For 9 crystals that contain rhodium, maximum zone-centre phonon frequency without LO shift and volume per atom were calculated with VASP 6.6.1 at the PBE level, and the results are collected below.

| crystal | max. phonon at Γ, no LO shift (cm⁻¹) | volume per atom (Å³) |
|---|---|---|
| CdRh2Pb3 (Fmm2) | 174.2 | 22.1 |
| YRh (CsCl type) | 138.9 | 20.2 |
| Rh2S3 (R-3c) | 409.3 | 16.5 |
| Pt2Rh (CdI2 type) | 197.8 | 15.1 |
| AlRh2 (I4/mmm) | 335.2 | 13.9 |
| RhSi (P2_13) | 347.0 | 13.1 |
| CoRh (WC type) | 257.0 | 12.8 |
| Co3RhSi4 (R3) | 413.3 | 11.5 |
| RhIrO4 (Cmmm) | 717.7 | 10.8 |

The largest volume per atom in the table belongs to CdRh2Pb3, at 22.1 Å³, and the smallest to RhIrO4, at 10.8 Å³. Looking across the table, volume per atom tends to fall as maximum zone-centre phonon frequency without LO shift rises, although the trend is not strict. The trend does not hold for Rh2S3 and CoRh. Although Rh2S3 has the higher maximum zone-centre phonon frequency without LO shift (409.3 cm⁻¹ against 257.0 cm⁻¹), its volume per atom is larger: 16.5 Å³ against 12.8 Å³. Similar maximum zone-centre phonon frequencies without LO shift do not mean similar volumes per atom, as Rh2S3 and Co3RhSi4 show with 409.3 cm⁻¹ and 413.3 cm⁻¹ against 16.5 Å³ and 11.5 Å³.

With PBE, calculated volumes tend to be slightly too large, and densities accordingly slightly too low.